For this entry we calculated the effective hole mass and band gap of 19 crystals that contain titanium, using PBE as implemented in GPAW. We did not relax the structures again here. They come from an earlier relaxation with PBEsol. Keep in mind that the mean atomic mass is fixed by the formula and is not an output of the calculations.

```
crystal             hole mass (mₑ)  band gap (eV)  mean atomic mass (u)
TiSnSe4 (P222_1)             1.117           0.74                  80.4
HfTiSi2O8 (Imm2)             1.701           1.92                  34.2
NaScTi2O6 (P4/mmm)           1.166           1.49                  26.0
BaSrZrTiO6 (Pmmm)            1.279           2.36                  46.0
TiSi3C4 (P3m1)               0.624           1.10                  22.5
BaSrHfTiO6 (F-43m)           1.185           2.55                  54.7
TiSi4C5 (P3m1)               0.747           1.08                  22.0
TiGe2SnO6 (P4mm)             0.765           1.16                  40.8
BaTiAl2O6 (R32)              1.000           1.59                  33.5
TiSiO4 (Pmn2_1)              1.734           1.71                  23.3
SrTi2GeO6 (P4mm)             0.654           1.27                  35.2
MgTiO3 (R32)                 1.125           2.73                  24.0
TiSnSe4 (I-4)                0.547           0.47                  80.4
BaTi3Pb2O9 (Cmmm)            0.626           1.67                  56.0
TiNbAlO6 (P4_2nm)            1.999           1.96                  29.3
BaTi2SnO6 (Imm2)             0.874           1.39                  44.8
TiSiC2 (P6_3mc)              0.674           1.00                  25.0
Hf3TiO8 (Immm)               2.049           2.67                  59.3
TiSi3O8 (Immm)               1.475           1.83                  21.7
```

If you sort by effective hole mass, you will see the band gap climb along with it for most of the crystals, though not for every one. For TiSnSe4 (P222_1) and BaTi3Pb2O9 the rule breaks down. The effective hole mass is 1.117 mₑ for TiSnSe4 (P222_1) and 0.626 mₑ for BaTi3Pb2O9, while the band gap is 0.74 eV for TiSnSe4 (P222_1) and 1.67 eV for BaTi3Pb2O9, so the band gap of TiSnSe4 (P222_1) is smaller.